# Computed band gap, ionisation energy and electron affinity of selected sheets that contain molybdenum

The band gap, ionisation energy and electron affinity of 6 sheets that contain molybdenum are given in the table below. None of these values is measured: each was calculated with LDA in VASP. Prior to the calculations reported here, each structure was relaxed with PBE+D3(BJ).

| crystal | form | band gap (eV) | ionisation energy (eV) | electron affinity (eV) |
|---|---|---|---|---|
| WMoSe4 | 3 layers | 0.906 | 5.17 | 4.267 |
| MoSe2 | 3 layers | 0.871 | 5.22 | 4.349 |
| Mo2SeS3 | single layer | 1.706 | 5.97 | 4.262 |
| WMoS4 | single layer | 1.795 | 6.05 | 4.254 |
| MoS2 | single layer | 1.793 | 6.15 | 4.359 |
| ZrMo2O8 | 2 layers | 3.171 | 9.11 | 5.944 |

On the whole, crystals with a larger band gap also have a higher ionisation energy, although the pattern is not perfect. WMoSe4 and MoSe2 are a case where the tendency fails, since WMoSe4 has the larger band gap (0.906 eV compared with 0.871 eV) but an ionisation energy that is lower (5.17 eV compared with 5.22 eV).